### Table of bulk modulus, linear thermal expansion coefficient at 300 K and effective hole mass for crystals that contain hafnium

Using VASP 6.6.1 with PBEsol, we computed the bulk modulus, linear thermal expansion coefficient at 300 K and effective hole mass of 12 crystals that contain hafnium. The results are listed in the table.

| crystal | structure | bulk modulus (GPa) | linear thermal expansion at 300 K (×10⁻⁶/K) | hole mass (mₑ) |
|---|---|---|---|---|
| HfGe3O8 | Immm | 222.7 | 4.4 | 1.5 |
| HfGeO4 | I4_1md | 217.8 | 4.3 | 1.7 |
| HfSn3O8 | Immm | 199.4 | 3.2 | 1.6 |
| HfPtSi | half-Heusler | 177.1 | 6.2 | 0.4 |
| HfNiSi | half-Heusler | 168.1 | 6.9 | 0.7 |
| HfPtGe | half-Heusler | 166.4 | 6.7 | 0.3 |
| HfPdSi | half-Heusler | 160.2 | 6.8 | 0.5 |
| HfSO | P2_13 | 154.2 | 5.1 | 0.6 |
| Hf4Ni4Ge3Sn | P-43m | 153.4 | 7.8 | 0.5 |
| Hf4Ni4GeSn3 | P-43m | 144.3 | 7.9 | 0.5 |
| Hf3TiNi4Sn4 | P-43m | 139.5 | 8.1 | 0.7 |
| ZrHf3Ni4Sn4 | P-43m | 139.4 | 7.9 | 0.6 |

When the crystals were compared, those with a higher bulk modulus mostly had a smaller linear thermal expansion coefficient at 300 K. HfNiSi and HfSO went against this. With 168.1 GPa, HfNiSi had a higher bulk modulus than HfSO, which had 154.2 GPa. Even so, the linear thermal expansion coefficient at 300 K of HfNiSi, 6.9 ×10⁻⁶/K, was larger than that of HfSO, 5.1 ×10⁻⁶/K.

HfGe3O8 and HfSn3O8 likewise went against the tendency. In our results HfGe3O8 showed the higher bulk modulus (222.7 GPa versus 199.4 GPa) together with a larger linear thermal expansion coefficient at 300 K (4.4 ×10⁻⁶/K versus 3.2 ×10⁻⁶/K). HfSO (154.2 GPa) and Hf4Ni4Ge3Sn (153.4 GPa) were nearly matched in bulk modulus, but not in linear thermal expansion coefficient at 300 K, where HfSO had 5.1 ×10⁻⁶/K and Hf4Ni4Ge3Sn had 7.8 ×10⁻⁶/K. The 4 crystals that contain oxygen had a mean linear thermal expansion coefficient at 300 K of 4.2 ×10⁻⁶/K, while the mean for the remaining crystals was 7.3 ×10⁻⁶/K.